The table lists the mean nearest-neighbour distance and shear modulus of 9 crystals that contain gallium, calculated with PET-MAD-S 1.6 in UPET.

| crystal | structure | mean nearest-neighbour distance (Å) | shear modulus (GPa) |
|---|---|---|---|
| GaInCu2Se4 | I-42m | 2.4422 | 24.4 |
| Ga4CdSb4Se | R3m | 2.6186 | 25.8 |
| AlGa2In3As3N3 | P3m1 | 2.1591 | 37.4 |
| Ga3AlAs4 | P-4m2 | 2.4553 | 40.3 |
| Ga5In3P8 | P3m1 | 2.4042 | 41.0 |
| AlGa2SbP2 | I-4m2 | 2.4333 | 41.1 |
| Sc3Ga4InN8 | P1 | 1.9900 | 64.6 |
| VGaC2 | R3m | 1.9068 | 65.6 |
| Al3Ga2InPN5 | Cm | 1.9680 | 86.2 |

At 2.6186 Å, the mean nearest-neighbour distance of Ga4CdSb4Se is the largest in the set. VGaC2 has the smallest, 1.9068 Å. A higher shear modulus usually goes with a smaller mean nearest-neighbour distance in this set. One exception is AlGa2SbP2 compared with AlGa2In3As3N3. Its shear modulus is higher (41.1 GPa against 37.4 GPa), while its mean nearest-neighbour distance is larger (2.4333 Å against 2.1591 Å).